Calculated minimum direct gap, density and mean nearest-neighbour distance of crystals that contain oxygen

For 11 crystals that contain oxygen, the table gives the minimum direct gap, density and mean nearest-neighbour distance as PBEsol+SOC calculations in the unnamed code yield them. The formula alone determines the mean atomic mass, so this column is not a calculated result.

```
crystal	structure	minimum direct gap (eV)	density (g/cm³)	mean nearest-neighbour distance (Å)	mean atomic mass (u)
HfSiO4	I4_1/amd	5.74	6.96	1.71	45
HfO2	P4_2/nmc	4.66	10.64	2.06	70
ZrO2	P4_2/nmc	4.11	6.15	2.07	41
GeO2	P3_121	3.41	4.25	1.75	35
Li2O	Pn-3m	3.17	1.40	1.79	10
TiO2	P4_2/nmc	2.49	4.57	1.89	27
BaSrTi2O6	R3m	2.12	5.65	2.06	42
KLaSn2O6	P4/mmm	2.01	6.36	2.18	51
WO3	ReO3 type	1.37	7.03	1.90	58
SnO2	P4_2/nmc	1.04	7.32	2.03	50
Cu2O	Pn-3m	0.47	6.31	1.83	48
```

The mean atomic mass varies from crystal to crystal without any evident link to the minimum direct gap. At the top of the range in minimum direct gap stands HfSiO4 with 5.74 eV. At the bottom stands Cu2O with 0.47 eV.